What follows is a table of 15 crystals that contain antimony together with their effective hole mass and minimum direct gap. The values are not measured but calculated, using PBE as implemented in GPAW. The crystal structures used here had been relaxed beforehand with PBEsol. The column of mean atomic masses is derived from the formulae and does not depend on the calculations.

| crystal | structure | hole mass (mₑ) | mean atomic mass (u) | minimum direct gap (eV) |
|---|---|---|---|---|
| Al4Ga4SbP7 | Pm | 0.24 | 45.3 | 0.59 |
| SrSb2O6 | P-31m | 3.66 | 47.5 | 3.35 |
| AlB2Sb2As | P3m1 | 0.24 | 61.2 | 1.37 |
| Al3GaSbAs3 | Ima2 | 0.19 | 62.1 | 0.56 |
| Al2In3SbP4 | Cm | 0.32 | 64.4 | 0.85 |
| Ga6SbAs2P3 | Cm | 0.13 | 65.2 | 0.36 |
| Al3Sb2As | P3m1 | 0.19 | 66.6 | 0.45 |
| Ga4SbAsP2 | I-4 | 0.16 | 67.2 | 0.81 |
| Al3GaSb2As2 | Cmm2 | 0.17 | 68.0 | 0.53 |
| Al3Ga2Sb2As3 | Cm | 0.16 | 68.9 | 1.00 |
| Ga3SbAsP | Cm | 0.09 | 72.8 | 0.45 |
| AlGaSbAs | P3m1 | 0.14 | 73.3 | 0.31 |
| Al5InSb6 | Pmm2 | 0.17 | 81.7 | 1.15 |
| K4AgAuSbAs | Cm | 1.44 | 82.2 | 1.20 |
| ScAl2InSb4 | Pmm2 | 0.31 | 87.6 | 0.87 |

The effective hole mass broadly follows the minimum direct gap, so that crystals whose minimum direct gap is larger tend to have an effective hole mass that is larger too. The tendency does not hold everywhere. Compared with Al3Sb2As, Ga4SbAsP2 has the larger minimum direct gap (0.81 eV against 0.45 eV) but an effective hole mass that is smaller, 0.16 mₑ against 0.19 mₑ. The 10 crystals that contain aluminium have a mean effective hole mass of 0.21 mₑ, whereas the others average 1.10 mₑ.